The table below gives the electron affinity, band gap and ionisation energy of 15 films with (11-20) faces. All values were calculated with PBE+D3 in CP2K. Before these calculations, all structures were relaxed with PBEsol.

```
crystal            crystal structure             film  electron affinity (eV)  band gap (eV)  ionisation energy (eV)
AlGa2As3(11-20)                 P3m1            6.0 Å                   4.901           0.23                   5.132
Al2InP3(11-20)                  P3m1            5.9 Å                   5.081           0.56                   5.640
AlGaBi2(11-20)                  P3m1            8.9 Å                   3.791           0.64                   4.428
Ga3Sb2As(11-20)                 P3m1            8.5 Å                   3.914           0.69                   4.607
InAlN2(11-20)                   P3m1            9.9 Å                   4.220           1.09                   5.315
SiGe2Sn(11-20)                   R3m  6.2 Å, H-capped                   3.382           1.32                   4.698
GaIn4As3P2(11-20)                R3m            4.2 Å                   3.593           1.65                   5.240
GaIn4As2P3(11-20)                R3m            4.2 Å                   3.619           1.69                   5.313
SiGe3Sn2(11-20)                 P3m1  4.2 Å, H-capped                   2.851           1.83                   4.678
LaAgO2(11-20)                   R-3m            5.7 Å                   1.647           2.11                   3.754
Zn2SeS(11-20)                   P3m1            7.8 Å                   3.499           2.48                   5.979
ZnS(11-20)                       R3m            5.7 Å                   3.205           2.79                   5.991
LaAlO3(11-20)                   R-3c           10.7 Å                   2.594           3.64                   6.236
CsBrF6(11-20)                    R-3            4.0 Å                   4.362           3.75                   8.108
CaLiAlF6(11-20)                 P312           10.0 Å                   2.316           6.30                   8.619
```

As a rule, the electron affinity is smaller where the band gap is larger, though the rule is not strict. One exception is CsBrF6(11-20). Its band gap is larger than that of SiGe2Sn(11-20) (3.75 eV against 1.32 eV), and still its electron affinity, at 4.362 eV, is larger than that of SiGe2Sn(11-20), at 3.382 eV.

Of the crystals in the table, CaLiAlF6(11-20) has the largest band gap (6.30 eV) and AlGa2As3(11-20) the smallest (0.23 eV). Averaged over the 5 crystals that contain gallium, the band gap is 0.98 eV. The remaining crystals give a mean of 2.59 eV.